Calculated electron affinity, surface energy and ionisation energy of films with (11-20) faces

Each row of the table corresponds to one of 9 films with (11-20) faces and gives its electron affinity, surface energy and ionisation energy. The values were calculated with PBEsol using the unnamed plane-wave code.

| crystal | crystal structure | film | electron affinity (eV) | surface energy (J/m²) | ionisation energy (eV) |
|---|---|---|---|---|---|
| Y2Sc2Si3(11-20) | P-6m2 | 4.7 Å | 3.431 | 1.107 | 3.496 |
| GaInSbAs(11-20) | P3m1 | 4.3 Å | 3.737 | 0.426 | 5.224 |
| CuScO2(11-20) | R-3m | 4.8 Å | 1.987 | 1.214 | 4.067 |
| Mg4Se3S(11-20) | P-6m2 | 8.9 Å | 3.228 | 0.453 | 5.518 |
| Li2SnN2(11-20) | P-3m1 | 4.9 Å | 3.801 | 1.626 | 4.311 |
| Ga2BSbAs2(11-20) | P3m1 | 9.7 Å | 4.272 | 0.728 | 4.805 |
| In2SbAs(11-20) | R3m | 8.9 Å | 3.970 | 0.429 | 4.739 |
| In4As2PN(11-20) | R3m | 6.1 Å | 4.474 | 0.538 | 5.015 |
| Ca2NCl(11-20) | R-3m | 9.0 Å | 1.767 | 1.046 | 2.917 |

Of all entries, Li2SnN2(11-20) has the highest surface energy, at 1.626 J/m², while GaInSbAs(11-20) has the lowest surface energy, at 0.426 J/m². The ionisation energies and surface energies in the table broadly move in opposite directions, so that a crystal with a higher ionisation energy usually has a lower surface energy. One departure from this trend is Li2SnN2(11-20): its ionisation energy of 4.311 eV is higher than that of Ca2NCl(11-20) (2.917 eV), yet its surface energy, 1.626 J/m², is higher than the 1.046 J/m² of Ca2NCl(11-20).